### Log entry: change in volume per atom and maximum gap near the Fermi level of point defects in crystals that contain hydrogen

Below are the change in volume per atom and maximum gap near the Fermi level for 10 point defects in crystals that contain hydrogen. I computed every value with PBEsol in GPAW.

```
crystal  crystal structure                                                             defect  change in volume (%)  max. gap near the Fermi level (eV)
CaH2                  Pnma                                         Lu-doped, cell of 24 atoms                -2.111                                2.64
NaH              rock salt                                         Sn-doped, cell of 32 atoms                 3.637                                1.75
Rb4HCl3             P4/mmm                                         Se-doped, cell of 32 atoms                 1.789                                3.18
KMgH3     cubic perovskite                                         Rb-doped, cell of 40 atoms                 0.971                                2.35
K2PtH4              I4/mmm                                         Ca-doped, cell of 28 atoms                -4.374                                2.41
SrGaGeH               P3m1                                         Na-doped, cell of 36 atoms                 0.053                                0.52
CsH              rock salt                                         Rb-doped, cell of 54 atoms                -0.559                                2.06
KHF2                I4/mcm                                         Rb-doped, cell of 32 atoms                 1.977                                7.05
LiH                 I4/mmm  Zn-doped, −1% biaxial strain in the (001) plane, cell of 54 atoms                 1.094                                2.23
CuH               wurtzite                                         Pt-doped, cell of 36 atoms                 1.392                                0.65
```

In these crystals the change in volume per atom and the maximum gap near the Fermi level look unrelated. Of all rows, Sn-doped NaH shows the largest change in volume per atom, at 3.637 %. The smallest change in volume per atom belongs to Ca-doped K2PtH4, at -4.374 %.